## A look at transverse speed of sound and shear modulus in crystals that contain copper

Calculations with PBE in the unnamed plane-wave code give the transverse speed of sound and shear modulus of 9 crystals that contain copper, collected in the table below. Unlike the other columns, the mean atomic mass needs no calculation, since the formula alone fixes it.

```
crystal,transverse speed of sound (km/s),mean atomic mass (u),shear modulus (GPa)
Cu3AgO2 (R-3m),1.257,55.08,9.8
Ba2NaCu2AgO4 (P-1),1.674,59.66,14.7
In2CuAgSe4 (I-4),1.780,89.62,17.4
LiIn2CuS4 (I-4),2.308,53.55,21.0
NaSc2CuTe4 (P4/mmm),2.154,85.86,25.6
AlCuSe2 (I-42d),2.490,62.12,28.8
NaCuO2 (C2/m),2.747,29.63,30.4
CaCu5 (P6/mmm),2.517,59.63,40.9
LaZr2CuO6 (P4/mmm),2.849,48.09,46.4
```

Looking at transverse speed of sound alone, LaZr2CuO6 leads with 2.849 km/s, and Cu3AgO2 trails with 1.257 km/s. As a rule, transverse speed of sound and shear modulus rise together in this table.

The tendency has exceptions, among them LiIn2CuS4 and NaSc2CuTe4. Although the transverse speed of sound of LiIn2CuS4 is higher, at 2.308 km/s against 2.154 km/s, its shear modulus is lower: 21.0 GPa against 25.6 GPa. On average, the transverse speed of sound comes to 1.570 km/s for the 3 crystals that contain silver, and to 2.511 km/s for the rest.